For 8 crystals of space group Pm that contain nitrogen, we calculated the density and volume per atom with MACE-MPA-0 in MACE, and the results are listed in the table.

| crystal | density (g/cm³) | volume per atom (Å³) |
|---|---|---|
| In3P2N | 5.199 | 22.38 |
| GaInAsN | 5.834 | 19.46 |
| AlGaIn2As2N2 | 5.516 | 18.97 |
| MgGaInSnN4 | 5.644 | 14.11 |
| Ta7NbC2N2 | 14.364 | 13.60 |
| ScGa3In2N6 | 5.784 | 13.58 |
| YScInN3 | 6.141 | 13.10 |
| YAl3N4 | 3.772 | 12.43 |

Of all the crystals listed, Ta7NbC2N2 has the highest density (14.364 g/cm³) and YAl3N4 the lowest (3.772 g/cm³). The density and the volume per atom of these crystals do not follow each other in any clear way.

We compute density as mean atomic mass divided by volume per atom. Taking u for the mass and Å³ for the volume, a factor of 1.6605 brings the result to g/cm³. A similar density does not mean a similar volume per atom. For GaInAsN the values are 5.834 g/cm³ and 19.46 Å³, for ScGa3In2N6 they are 5.784 g/cm³ and 13.58 Å³.